## Films that contain phosphorus, computed mean nearest-neighbour distance and surface energy

For 12 films that contain phosphorus, mean nearest-neighbour distance and surface energy were computed. The method was PET-OMat-S, and the program was UPET 0.3.1. The table shows the results.

| crystal | crystal structure | film | mean nearest-neighbour distance (Å) | surface energy (J/m²) |
|---|---|---|---|---|
| TiCrP(10-10) | P-62m | 16.6 Å | 2.3941 | 2.4 |
| TiWPC(11-20) | R3m | 4.7 Å | 2.1965 | 1.9 |
| Mn2PtRuP2(100) | Pmn2_1 | 5.4 Å | 2.3773 | 1.5 |
| BaFe2AsP(100) | I4mm | 5.8 Å | 2.4369 | 1.1 |
| Al2GaAs2P(010) | Imm2 | 12.0 Å | 2.4064 | 0.7 |
| AlGa4As3P2(100) | I-4m2 | 5.9 Å | 2.4144 | 0.7 |
| BeGeAsP(11-20) | R3m | 3.8 Å | 2.2051 | 0.6 |
| GaInAsP(11-20) | R3m | 10.4 Å | 2.4438 | 0.6 |
| In2PN(11-20) | P3m1 | 5.8 Å | 2.2322 | 0.5 |
| Al3Ga3Sb2As3P(010) | Cm | 18.4 Å | 2.4738 | 0.5 |
| AlInAsP(11-20) | R3m | 12.2 Å | 2.4588 | 0.5 |
| CuSi2P3(11-20) | P3m1 | 3.8 Å | 2.1904 | 0.4 |

TiCrP(10-10) has the highest surface energy in the table, 2.4 J/m². The lowest surface energy belongs to CuSi2P3(11-20), with 0.4 J/m². The mean nearest-neighbour distance and the surface energy show no clear relation in this table. For TiWPC(11-20) and CuSi2P3(11-20), the mean nearest-neighbour distance is close: 2.1965 Å and 2.1904 Å. The surface energy, however, is 1.9 J/m² for TiWPC(11-20) and 0.4 J/m² for CuSi2P3(11-20).